### Computed maximum gap near the Fermi level and distance to the site's neighbours for a set of point defects in crystals that contain gallium

Each of the 8 point defects in crystals that contain gallium in the table has its maximum gap near the Fermi level and distance to the site's neighbours from a calculation with PBEsol, run in VASP.

| crystal | crystal structure | defect | max. gap near the Fermi level (eV) | mean distance to neighbours (Å) |
|---|---|---|---|---|
| Ga2InP3 | I-4m2 | 16.7% Si | 0.6 | 2.4733 |
| Sc3GaN4 | Pmmm | 12.5% O | 0.8 | 2.2491 |
| Ga3As2P | Imm2 | Se-doped, cell of 30 atoms | 0.6 | 2.5461 |
| Al2Ga3As2P3 | Cm | 16.7% Mg | 1.2 | 2.5143 |
| RbGaSbH | P3m1 | Te-doped, cell of 36 atoms | 0.6 | 2.7735 |
| AlGaO3 | R32 | Sn-doped, cell of 40 atoms | 3.3 | 2.1604 |
| GaN | Cmc2_1 | 12.5% C, −1.5% biaxial strain in the (11-20) plane | 1.8 | 1.9422 |
| Al3Ga3PN5 | P1 | 6.67% S | 1.5 | 2.3237 |

The distance to the site's neighbours ranges from 1.9422 Å for GaN with 12.5% C to 2.7735 Å for Te-doped RbGaSbH. As a rule, though not without exceptions, a larger distance to the site's neighbours goes with a smaller maximum gap near the Fermi level in this table.

Al2Ga3As2P3 with 16.7% Mg and Ga2InP3 with 16.7% Si go against the tendency. With 2.5143 Å against 2.4733 Å, the distance to the site's neighbours of Al2Ga3As2P3 with 16.7% Mg is larger, while its maximum gap near the Fermi level, 1.2 eV, is larger than that of Ga2InP3 with 16.7% Si, 0.6 eV. A mean distance to the site's neighbours of 2.1717 Å holds for the 3 crystals that contain nitrogen, against 2.4935 Å for the rest.